### Table of band gaps for crystals of space group P4mm

The band gaps of 9 crystals of space group P4mm are tabulated below. I obtained them from calculations with LDA, carried out in FLEUR MaX-R8.1. Structural relaxation was done separately, with r2SCAN, before the calculations reported here. I derived the mean atomic mass from each formula. It is not an output of the calculations.

| crystal | mean atomic mass (u) | band gap (eV) |
|---|---|---|
| LiNbO3 | 29.57 | 1.89 |
| NaNbO3 | 32.78 | 1.68 |
| RbNbO3 | 45.27 | 1.60 |
| CsNbO3 | 54.76 | 1.57 |
| KNbO3 | 36.00 | 1.53 |
| Mn2AlGaSn2 | 74.00 | 0.00 |
| Al5CoNi3Cu | 43.35 | 0.00 |
| YCd2PC | 71.34 | 0.00 |
| MnFeNiPd | 68.97 | 0.00 |

In general, a larger band gap goes with a lower mean atomic mass in this set, with some exceptions. I find that RbNbO3 and KNbO3 break the tendency. RbNbO3 has the larger band gap (1.60 eV to 1.53 eV), while its mean atomic mass, 45.27 u, is higher than that of KNbO3, 36.00 u.

The band gap does not move consistently in LiNbO3 1.89 eV, NaNbO3 1.68 eV, KNbO3 1.53 eV, RbNbO3 1.60 eV, CsNbO3 1.57 eV, even though one element is simply exchanged for the element below it in the same group. The 5 crystals that contain niobium have a mean band gap of 1.65 eV. For the others the mean is 0.00 eV. I cannot judge from these calculations whether each of these crystals can be made. Some exist only as calculated structures on paper.